# A comparison of crystals that contain lanthanum by net spin moment per atom and degree of spin polarisation near the Fermi level

For this report I calculated the net spin moment per atom and degree of spin polarisation near the Fermi level of 13 crystals that contain lanthanum with LAK, using VASP 6.6.1, and the results are collected in the table. For the geometry of each crystal I used structures relaxed earlier with PBEsol. I added the mean atomic mass for comparison. It is taken from the formula and is not an output of the calculations.

```
crystal,mean atomic mass (u),net moment per atom (μB),degree of spin polarisation (%)
LaScNiO4 (I4mm),43.8,0.3,19.07
LaMnGa2 (P4/mmm),83.3,0.9,16.90
LaMnO3 (cubic perovskite),48.4,0.8,99.88
La2HfMnO6 (P4/mmm),60.7,0.4,9.01
La2FeSnS6 (Fm-3m),64.5,0.4,64.09
SrLaTiFeO6 (F-43m),42.6,0.2,36.20
LaMg2Mn (P4/mmm),60.6,1.0,5.25
La2CoO4 (I4/mmm),57.2,0.4,22.65
CaLa2CrO6 (R-3),46.6,0.2,100.00
LaCo5 (P6/mmm),72.3,1.3,75.09
LaMn2Si2 (I4/mmm),61.0,0.9,40.99
LaMnCoSi2 (I-4m2),61.8,0.7,50.09
LaTiO3 (P3m1),47.0,0.2,100.00
```

When I compared the net spin moment per atom with the mean atomic mass, a larger net spin moment per atom was most of the time linked to a higher mean atomic mass. For LaMg2Mn and La2FeSnS6, the relation is reversed. The net spin moment per atom of LaMg2Mn is larger (1.0 μB against 0.4 μB), but its mean atomic mass is lower (60.6 u against 64.5 u). Averaged over the 7 crystals that contain oxygen, the net spin moment per atom is 0.4 μB. For the remaining crystals the average is 0.9 μB.

Calculations of this kind say nothing about whether all of these crystals can be made, and a few of them have only been described on paper.